Below are 14 crystals of space group P-1 with their density, effective electron mass and band gap. The values come from PBE calculations in VASP.

| crystal | density (g/cm³) | electron mass (mₑ) | band gap (eV) |
|---|---|---|---|
| ZrHf3O8 | 9.24 | 0.92 | 4.420 |
| YScIn2N4 | 6.64 | 0.13 | 0.844 |
| HfSiGe2O8 | 6.62 | 0.33 | 2.121 |
| ScInN2 | 6.33 | 0.16 | 1.225 |
| ZrHfTi2O8 | 5.81 | 1.04 | 2.121 |
| TeSe3O12 | 5.28 | 0.71 | 0.695 |
| BiSbAs2O10 | 5.12 | 0.66 | 1.086 |
| YSc4Al4InN10 | 4.83 | 0.44 | 1.004 |
| NaLiAg8Cl10 | 4.76 | 0.30 | 1.385 |
| Li3InMo2As2O14 | 4.24 | 3.18 | 2.857 |
| Li3AlMo2As2O14 | 3.99 | 2.42 | 2.825 |
| Li2BiAsF12 | 3.93 | 2.01 | 2.778 |
| ScAlBr2Cl4 | 3.10 | 1.18 | 2.073 |
| Ca3CdC4O12 | 3.07 | 1.12 | 3.914 |

On the whole, the band gap is larger where the effective electron mass is larger. The tendency does not hold for TeSe3O12 and ScInN2. Although TeSe3O12 has the larger effective electron mass of the two (0.71 mₑ, 0.16 mₑ), its band gap of 0.695 eV is smaller than the 1.225 eV of ScInN2.